Substitution energy and change in volume per atom across a set of point defects in crystals that contain aluminium

Calculated values of substitution energy and change in volume per atom for 11 point defects in crystals that contain aluminium are collected in the table. The calculations used PBEsol in VASP 6.6.1.

| crystal | crystal structure | defect | substitution energy (eV) | change in volume (%) |
|---|---|---|---|---|
| AlBSb2 | R3m | Si-doped, cell of 28 atoms | −0.6 | 3.1 |
| AlGa2N3 | P3m1 | S-doped, +4.5% biaxial strain in the (0001) plane, cell of 24 atoms | 1.5 | 2.4 |
| Al2GaAsP2 | P3m1 | Hg-doped, cell of 24 atoms | 1.9 | 1.3 |
| LaAl2Ge2 | P-3m1 | Cd-doped, cell of 30 atoms | 0.2 | 0.9 |
| AlGaInP3 | P3m1 | Hg-doped, cell of 36 atoms | 2.0 | 0.9 |
| Ti4AlSi3 | I4/mmm | Ga-doped, cell of 32 atoms | 0.2 | 0.5 |
| Al5Ni2 | R-3m | Ge-doped, cell of 28 atoms | 0.2 | 0.3 |
| AlGa3Sb4 | Amm2 | Sn-doped, cell of 32 atoms | 0.6 | 0.0 |
| Al2Ru | I4/mmm | Ir-doped, −0.5% biaxial strain in the (001) plane, cell of 27 atoms | 0.0 | 0.0 |
| AlAgTe2 | R-3m | Sb-doped, cell of 28 atoms | 0.9 | −0.3 |
| AlGaAu | I-4m2 | Si-doped, +4.5% biaxial strain in the (001) plane, cell of 24 atoms | 0.4 | −0.6 |

- No clear link between the change in volume per atom and the substitution energy can be seen here.
- Taking the 5 crystals that contain gallium as one group, their mean substitution energy is 1.3 eV, against 0.2 eV for the rest.
- The substitution energy is highest for Hg-doped AlGaInP3 (2.0 eV) and lowest for Si-doped AlBSb2 (−0.6 eV).